Calculated formation energy, lattice parameter b and lattice parameter a for crystals of space group Pm that contain boron

Below are the formation energy, lattice parameter b and lattice parameter a of 8 crystals of space group Pm that contain boron, all calculated with PBE in Quantum ESPRESSO.

```
crystal      formation energy (eV/atom)  b (Å)  a (Å)
Zr3VB4                           -0.657   3.17  4.929
Hf3VB4                           -0.693   3.15  4.834
CrFeCoMo3B4                      -0.411   3.15  5.640
ScAl2BN4                         -1.088   3.13  4.921
Cr3FeCoMoB4                      -0.391   3.05  5.491
Al2GaBN4                         -0.893   3.03  4.879
Ti3VB4                           -0.834   3.02  4.509
AlInB2N4                         -0.554   2.76  5.026
```

Of all the crystals here, CrFeCoMo3B4 has the largest lattice parameter a (5.640 Å) and Ti3VB4 the smallest (4.509 Å). Crystals with a higher formation energy mostly have a larger lattice parameter a as well, though not in every case. Compare Hf3VB4 with ScAl2BN4. The formation energy of Hf3VB4 is higher (-0.693 eV/atom against -1.088 eV/atom), and still its lattice parameter a of 4.834 Å is smaller than that of ScAl2BN4, which is 4.921 Å.

One caveat: calculations like these can't show that every crystal here can be made, and some exist only on paper.